Table entries give the lattice parameter a and density for 7 crystals of space group C222 that contain oxygen. These values come from PET-OMAD-S calculations carried out in UPET.

```
crystal,a (Å),density (g/cm³)
Zr3TiO8,5.554,4.63
TaNb3O8,5.696,6.87
HfSi2O6,5.179,3.60
TiSi2O6,5.155,2.35
ZrHf2TiO8,5.536,6.51
ZrSi2O6,5.174,2.62
HfTi3O8,5.383,5.22
```

In general, the lattice parameter a rises with the density, though not in every case. The tendency does not hold for ZrHf2TiO8 and Zr3TiO8. Of the two, ZrHf2TiO8 has the higher density, at 6.51 g/cm³ compared with 4.63 g/cm³. Its lattice parameter a, however, is smaller: 5.536 Å compared with 5.554 Å.